### Computed values for films that contain hafnium: mean nearest-neighbour distance, work function and surface energy

This table gives calculated values of the mean nearest-neighbour distance, work function and surface energy for 6 films that contain hafnium. The calculations were carried out with r2SCAN in VASP.

| crystal | crystal structure | film | mean nearest-neighbour distance (Å) | work function (eV) | surface energy (J/m²) |
|---|---|---|---|---|---|
| Hf2NbC3(001) | I4/mmm | 20.4 Å | 2.2394 | 3.52 | 1.836 |
| HfTaB2(110) | P4/mmm | 4.7 Å | 2.2855 | 4.89 | 2.277 |
| Hf2Ni3Si4(110) | Cmce | 7.2 Å | 2.3583 | 4.46 | 2.040 |
| HfWO4(010) | Cmmm | 6.9 Å | 1.9561 | 3.22 | 0.991 |
| HfTiN2(100) | C2/m | 9.3 Å | 2.0821 | 3.44 | 2.817 |
| HfTi2CN2(010) | Imm2 | 6.5 Å | 2.1142 | 2.92 | 1.655 |

The work function and the mean nearest-neighbour distance tend to rise together: most crystals with a larger work function also have a larger mean nearest-neighbour distance. A case that does not fit is that of HfTaB2(110) and Hf2Ni3Si4(110). The work function is 4.89 eV for HfTaB2(110) and 4.46 eV for Hf2Ni3Si4(110), and the mean nearest-neighbour distance is 2.2855 Å and 2.3583 Å, so the crystal with the larger work function here has the smaller mean nearest-neighbour distance. The work function ranges from 2.92 eV for HfTi2CN2(010) to 4.89 eV for HfTaB2(110).